Crystals that contain calcium: computed density and volume per atom

The table summarizes the density and volume per atom computed for 19 crystals that contain calcium, using the PBE method as implemented in VASP. Unlike the other quantities, the mean atomic mass is fixed by the chemical formula and requires no calculation.

```
crystal      structure  mean atomic mass (u)  density (g/cm³)  volume per atom (Å³)
CaTl2           P4/nmm                149.61              8.0                  31.2
CaYI3         P6_3/mmc                101.94              3.9                  43.3
CaCu4Bi          F-43m                 83.87              8.1                  17.3
Ca3W            I4/mmm                 76.02              4.5                  28.0
Sr2Ca             P4mm                 71.77              2.3                  52.1
Ca2I      antifluorite                 69.02              2.8                  40.4
CaNb         CsCl type                 66.49              4.5                  24.8
CaCo2As2        I4/mmm                 61.56              6.2                  16.5
BaCaS2          P4/mmm                 60.38              3.4                  29.2
Ca4Ge3          P6/mmm                 54.03              3.4                  26.2
Ca2SeO          P4/mmm                 43.78              3.4                  21.1
Ca2ZrN2           Immm                 39.88              3.8                  17.5
Ca5GeN2         I4/mmm                 37.63              2.8                  22.4
Ca3Si2N          P-6m2                 31.74              2.5                  21.4
CaSc2N2          P-3m1                 31.60              3.3                  15.9
CaAl6C             R-3                 26.75              2.5                  17.4
CaBC          P6_3/mmc                 20.97              3.4                  10.4
CaB6              R-3m                 14.99              1.7                  14.3
CaB6            P6/mmm                 14.99              1.6                  15.3
```

Among the crystals listed, Sr2Ca exhibits the largest volume per atom, at 52.1 Å³, while CaBC exhibits the smallest, at 10.4 Å³. A broad positive correlation between volume per atom and mean atomic mass is observed, with a larger volume per atom mostly going together with a higher mean atomic mass.

An exception is provided by Ca4Ge3 and CaCu4Bi: Ca4Ge3 has the larger volume per atom (26.2 Å³ against 17.3 Å³), yet its mean atomic mass is lower (54.03 u against 83.87 u). A similar exception is presented by Ca5GeN2 and CaCo2As2. For Ca5GeN2, a larger volume per atom was calculated (22.4 Å³, compared with 16.5 Å³ for CaCo2As2), but the mean atomic mass obtained for Ca5GeN2 (37.63 u) is lower than that of CaCo2As2, which amounts to 61.56 u. Similar volumes per atom are obtained for CaCu4Bi and CaAl6C (17.3 Å³ against 17.4 Å³), whereas their mean atomic masses are clearly distinct (83.87 u against 26.75 u).

Slightly larger volumes than measured are usually obtained with PBE, and the densities are therefore slightly too low.